The table lists the formation energy, volume per atom and density of 15 crystals that contain palladium. All values were calculated with r2SCAN in the unnamed code.

| crystal | formation energy (eV/atom) | volume per atom (Å³) | density (g/cm³) |
|---|---|---|---|
| Cs2PdI2Br4 (I4/mmm) | -1.2523 | 36.8 | 4.745 |
| Sr2MgPd2 (C2/c) | -0.5842 | 25.8 | 5.313 |
| CuPd5Sn6 (P-3m1) | -0.4124 | 19.8 | 9.118 |
| ZrPd7As2 (I4/mmm) | -0.5747 | 16.5 | 9.924 |
| Ti3Pd (Pm-3n) | -0.3491 | 16.0 | 6.482 |
| HfPd3 (R-3m) | -0.8742 | 15.8 | 13.086 |
| MgPd (CsCl type) | -0.7169 | 15.7 | 6.901 |
| PdPt3 (Cu3Au type) | -0.0315 | 15.2 | 18.950 |
| Pd4Ir4Si5Ge3 (Pm) | -0.5700 | 15.0 | 10.732 |
| Pd3Ge (I4/mcm) | -0.4256 | 14.9 | 10.929 |
| Ni2PdPtGe4 (Pm) | -0.3519 | 14.8 | 9.930 |
| PdRu3Si2Ge2 (Pm) | -0.4573 | 14.3 | 8.839 |
| Al4CoPd4 (Cm) | -0.6476 | 13.9 | 7.860 |
| Sr2ZrPdO6 (Fm-3m) | -2.6158 | 13.0 | 5.983 |
| MnPdO2 (R-3m) | -1.4283 | 11.5 | 6.953 |

The volume per atom is largest for Cs2PdI2Br4 and smallest for MnPdO2. The values are 36.8 Å³ and 11.5 Å³. In this table, the volume per atom says little about the formation energy.